### Results for crystals that contain oxygen: formation energy and maximum zone-centre phonon frequency without LO shift

The table below contains 16 crystals that contain oxygen, together with their formation energy and maximum zone-centre phonon frequency without LO shift as calculated in MACE with MACE-MPA-0. The column of mean atomic mass requires no calculation, as it is determined by the formula.

<table>
<tr><th>crystal</th><th>structure</th><th>formation energy (eV/atom)</th><th>mean atomic mass (u)</th><th>max. phonon at Γ, no LO shift (cm⁻¹)</th></tr>
<tr><td>LaNdAg2O4</td><td>I-4m2</td><td>−2.2182</td><td>70</td><td>342.02</td></tr>
<tr><td>Na4SrCO</td><td>P-6m2</td><td>0.0951</td><td>30</td><td>390.81</td></tr>
<tr><td>CeO2</td><td>fluorite</td><td>−3.6244</td><td>57</td><td>409.83</td></tr>
<tr><td>Ca2InPO2</td><td>I4/mmm</td><td>−1.7493</td><td>43</td><td>418.95</td></tr>
<tr><td>ScNbO2</td><td>R-3m</td><td>−2.3820</td><td>42</td><td>422.43</td></tr>
<tr><td>Mg3Cu2O5</td><td>R-3m</td><td>−1.8507</td><td>28</td><td>518.57</td></tr>
<tr><td>ZrHfTaO6</td><td>P3m1</td><td>−3.2455</td><td>61</td><td>548.56</td></tr>
<tr><td>Zr2TaNbO8</td><td>P-4m2</td><td>−2.9918</td><td>49</td><td>581.79</td></tr>
<tr><td>La3ScO6</td><td>P3m1</td><td>−3.5180</td><td>56</td><td>605.63</td></tr>
<tr><td>KHf2TiO6</td><td>C2/m</td><td>−3.1234</td><td>54</td><td>619.51</td></tr>
<tr><td>Ba3SrTi2O8</td><td>Amm2</td><td>−3.1085</td><td>52</td><td>703.80</td></tr>
<tr><td>BaZr2PbO6</td><td>P4mm</td><td>−2.9633</td><td>62</td><td>723.49</td></tr>
<tr><td>HfRu2Pb3O9</td><td>Cmmm</td><td>−1.6045</td><td>76</td><td>761.37</td></tr>
<tr><td>BaZrTiSnO6</td><td>F-43m</td><td>−2.8464</td><td>49</td><td>772.69</td></tr>
<tr><td>Sc2TaNbO8</td><td>C2</td><td>−3.2229</td><td>41</td><td>784.88</td></tr>
<tr><td>CaIn2Si2O8</td><td>P-3c1</td><td>−2.5238</td><td>35</td><td>1051.51</td></tr>
</table>

The highest maximum zone-centre phonon frequency without LO shift in the table belongs to CaIn2Si2O8, at 1051.51 cm⁻¹, and the lowest to LaNdAg2O4, at 342.02 cm⁻¹. There is no clear tendency linking the maximum zone-centre phonon frequency without LO shift to the formation energy here.